The following table gathers 7 crystals of two elements, together with their basal-plane phonon-limited hole mobility at 300 K, shear modulus and transverse speed of sound as calculated at the r2SCAN level in VASP. The mobility also draws on other calculations: HSE06 bands from VASP, and GGA electron–phonon couplings from Quantum ESPRESSO.

```
crystal	basal-plane phonon-limited hole mobility at 300 K (cm²/(V s))	shear modulus (GPa)	transverse speed of sound (km/s)
MgTe (wurtzite)	26.6	13.4	1.90
GeS2 (I-42d)	27.0	16.5	2.29
GaN (P4_2/mnm)	75.5	89.0	3.91
AlAs (wurtzite)	300.7	43.6	3.43
Si7Ge (P-4m2)	762.5	68.1	4.99
Si7Sn (P-4m2)	2782.6	60.3	4.47
NbN (I4_1md)	5610.0	245.2	5.48
```

As for the basal-plane phonon-limited hole mobility at 300 K, the two ends of the range are marked by NbN with 5610.0 cm²/(V s) and by MgTe with 26.6 cm²/(V s). As a rule, though not without exceptions, the crystals whose basal-plane phonon-limited hole mobility at 300 K is higher are also those whose transverse speed of sound is higher. Contrary to this tendency, AlAs has a higher basal-plane phonon-limited hole mobility at 300 K than GaN (300.7 cm²/(V s) against 75.5 cm²/(V s)), while its transverse speed of sound is lower (3.43 km/s against 3.91 km/s).